## Crystals that contain sulfur compared by volume per atom and Young's modulus

This table gathers the volume per atom and Young's modulus of 6 crystals that contain sulfur, all computed at the HSEsol level with the unnamed plane-wave code.

```
crystal       structure  volume per atom (Å³)  Young's modulus (GPa)
Ga2Cu2SeS3           C2                19.033                     99
ZnGaCuS3             Cm                18.677                     97
GaCuSeS              Cc                19.780                     94
Ga2Cu2Se3S           C2                20.564                     90
ZnGa2CdCu2S6         P1                19.443                     87
LiAl2AgS4           I-4                20.045                     63
```

Among these crystals, Ga2Cu2Se3S has the largest volume per atom, at 20.564 Å³, and ZnGaCuS3 the smallest, at 18.677 Å³. As a rule, though not without exceptions, the Young's modulus falls as the volume per atom rises. The tendency does not hold everywhere. For Ga2Cu2SeS3, the volume per atom is 19.033 Å³, above the 18.677 Å³ of ZnGaCuS3, but the Young's modulus of Ga2Cu2SeS3, 99 GPa, is higher than that of ZnGaCuS3, 97 GPa.